This table presents the maximum shift of a host atom and maximum gap near the Fermi level of 10 point defects in crystals that contain zinc. The values were computed with PBE using VASP.

| crystal | crystal structure | defect | max. shift of a host atom (Å) | max. gap near the Fermi level (eV) |
|---|---|---|---|---|
| MgZnSn2O6 | R3 | Mg-on-Zn antisite, cell of 40 atoms | 0.0 | 1.976 |
| MgZn2O3 | P3m1 | Mg-on-Zn antisite (site 1 of 2), +0.75% biaxial strain in the (0001) plane, cell of 24 atoms | 0.0 | 1.411 |
| Mg2ZnCdTe4 | P3m1 | Zn-on-Cd antisite, cell of 32 atoms | 0.1 | 1.164 |
| MgZnO2 | P3m1 | O vacancy (next to 1 Mg and 3 Zn), cell of 31 atoms | 0.1 | 1.491 |
| Zn2SeS | P3m1 | Zn vacancy (next to 3 S and 1 Se), +1% biaxial strain in the (0001) plane, cell of 35 atoms | 0.2 | 1.607 |
| ZnCd3S4 | P-43m | Zn-on-Cd antisite, cell of 32 atoms | 0.2 | 1.201 |
| ZnSnO3 | R32 | Sn-on-Zn antisite, cell of 40 atoms | 0.3 | 0.725 |
| BaZnPF | P4/nmm | Li interstitial, cell of 33 atoms | 0.5 | 0.337 |
| Zn2SiSnO6 | R3 | Si interstitial, cell of 41 atoms | 1.0 | 1.166 |
| Zn3TeSeS | P3m1 | Te interstitial, cell of 37 atoms | 1.6 | 0.459 |

The maximum gap near the Fermi level is largest for the Mg-on-Zn antisite in MgZnSn2O6, with 1.976 eV, and smallest for the Li interstitial in BaZnPF, with 0.337 eV. As a rule, those crystals whose maximum shift of a host atom is larger have a maximum gap near the Fermi level that is smaller.

Not every pair follows the trend. The Zn vacancy in Zn2SeS, whose maximum shift of a host atom is larger than that of the Mg-on-Zn antisite in MgZn2O3 (0.2 Å versus 0.0 Å), has a maximum gap near the Fermi level of 1.607 eV, which is larger than the 1.411 eV found for the Mg-on-Zn antisite in MgZn2O3. Similarly, whereas the Zn-on-Cd antisite in ZnCd3S4 has a larger maximum shift of a host atom than the Zn-on-Cd antisite in Mg2ZnCdTe4 (0.2 Å and 0.1 Å respectively), the maximum gap near the Fermi level of the Zn-on-Cd antisite in ZnCd3S4 is larger than that of the Zn-on-Cd antisite in Mg2ZnCdTe4, with values of 1.201 eV and 1.164 eV.